# Effective electron mass, Debye temperature and refractive index of crystals that contain sulfur

The data set covers 11 crystals that contain sulfur. For each of them the table gives the effective electron mass, Debye temperature and refractive index, calculated with PBEsol in VASP 6.6.1.

| crystal | structure | electron mass (mₑ) | elastic Debye temperature (K) | long-wavelength refractive index |
|---|---|---|---|---|
| Ca4SO3 | Pm-3m | 0.488 | 588.56 | 2.098 |
| AlInS3 | R3c | 0.141 | 383.83 | 2.883 |
| LiYS2 | R-3m | 0.432 | 380.50 | 2.487 |
| MgZn4S5 | I-4 | 0.188 | 347.63 | 2.368 |
| AlGaS3 | Cc | 0.296 | 337.14 | 2.380 |
| Na8SeS3 | Pm-3m | 0.267 | 333.69 | 1.913 |
| MgBeCdS3 | P3m1 | 0.236 | 299.57 | 2.276 |
| Al4SeS3 | Pm | 0.940 | 284.68 | 2.514 |
| AlGaIn2SeS3 | Pm | 0.370 | 259.89 | 3.212 |
| Mg3CdTeSeS2 | Pmm2 | 0.196 | 231.38 | 2.293 |
| GeSnS4 | I-4 | 0.334 | 192.04 | 2.451 |

Of all the crystals here, Ca4SO3 has the highest Debye temperature (588.56 K) and GeSnS4 the lowest Debye temperature (192.04 K). The refractive index and the Debye temperature appear unrelated in this set of crystals. The refractive index hardly differs between LiYS2 and GeSnS4, at 2.487 and 2.451, yet the Debye temperature is 380.50 K for LiYS2 and 192.04 K for GeSnS4.